### Crystals that contain lanthanum: mean nearest-neighbour distance and effective hole mass

Using PBEsol in SIESTA, we calculated the mean nearest-neighbour distance and effective hole mass of 9 crystals that contain lanthanum, and the results are listed below.

| crystal | structure | mean nearest-neighbour distance (Å) | hole mass (mₑ) |
|---|---|---|---|
| KLaS2 | R-3m | 2.9716 | 0.720 |
| La5YO9 | Cm | 2.3594 | 2.391 |
| LaAl2SbO6 | R3 | 1.9860 | 1.775 |
| LaLuAl2O6 | Fm-3m | 2.0163 | 0.776 |
| LaLuO3 | P3m1 | 2.2727 | 0.985 |
| La2I3Br3 | P-6 | 3.1797 | 0.697 |
| La2Br3Cl3 | P-6 | 2.9963 | 0.953 |
| Ca2LaTaO6 | C2/m | 2.0994 | 2.117 |
| LaScTa2O8 | Cm | 1.9750 | 3.760 |

A larger mean nearest-neighbour distance mostly comes with a smaller effective hole mass in this table, though not in every case. Counterexample: La5YO9, mean nearest-neighbour distance 2.3594 Å, effective hole mass 2.391 mₑ, against LaLuAl2O6, mean nearest-neighbour distance 2.0163 Å, effective hole mass 0.776 mₑ. The mean nearest-neighbour distance is larger for La5YO9, the effective hole mass larger.

A similar mean nearest-neighbour distance does not guarantee a similar effective hole mass. For LaAl2SbO6 the values are 1.9860 Å and 1.775 mₑ, for LaScTa2O8 they are 1.9750 Å and 3.760 mₑ. The largest mean nearest-neighbour distance in the table belongs to La2I3Br3 (3.1797 Å). The smallest mean nearest-neighbour distance belongs to LaScTa2O8 (1.9750 Å).